For 12 silver-doped crystals, the distance to the site's neighbours and change in volume per atom given here were obtained from MACE-MPA-0 calculations carried out with MACE.

```
crystal,crystal structure,defect,mean distance to neighbours (Å),change in volume (%)
CaMgF4,P4/mmm,"Ag-doped, cell of 24 atoms",2.38,-0.274
Au,fcc,"Ag-doped, cell of 27 atoms",2.94,-0.056
Pt2Si,P31m,"Ag-doped, cell of 27 atoms",2.88,0.524
PdPb2,I4/mcm,"Ag-doped, cell of 24 atoms",3.06,1.144
Ti2Cu,I4/mmm,"Ag-doped, cell of 27 atoms",2.82,1.279
MgZn5O6,P3m1,"Ag-doped, cell of 36 atoms",2.27,1.541
Al5Cu,P-3m1,"Ag-doped, cell of 24 atoms",2.78,1.622
AlCu,C2/m,"Ag-doped, cell of 30 atoms",2.68,1.777
TiAl4Cu,I-4m2,"Ag-doped, cell of 24 atoms",2.81,1.821
Si3SnO8,Immm,"Ag-doped, cell of 48 atoms",2.07,2.702
Mg2VO4,spinel,"Ag-doped, cell of 28 atoms",2.34,3.332
Si3GeO8,Immm,"Ag-doped, cell of 36 atoms",2.02,3.563
```

- The change in volume per atom is largest for Ag-doped Si3GeO8, at 3.563 %, and smallest for Ag-doped CaMgF4, at −0.274 %.
- There is a general tendency for the distance to the site's neighbours to be smaller in crystals whose change in volume per atom is larger.
- The tendency does not hold for every pair. Ag-doped Ti2Cu has the larger change in volume per atom (1.279 % against −0.274 % for Ag-doped CaMgF4), yet its distance to the site's neighbours of 2.82 Å is larger than that of Ag-doped CaMgF4, at 2.38 Å.
- A further exception concerns Ag-doped TiAl4Cu and Ag-doped MgZn5O6: Ag-doped TiAl4Cu has the larger change in volume per atom of the two, 1.821 % against 1.541 %, yet its distance to the site's neighbours is larger than that of Ag-doped MgZn5O6, with 2.81 Å compared with 2.27 Å.
- Taken separately, the 4 crystals that contain oxygen average 2.784 % in change in volume per atom, and the rest average 0.980 %.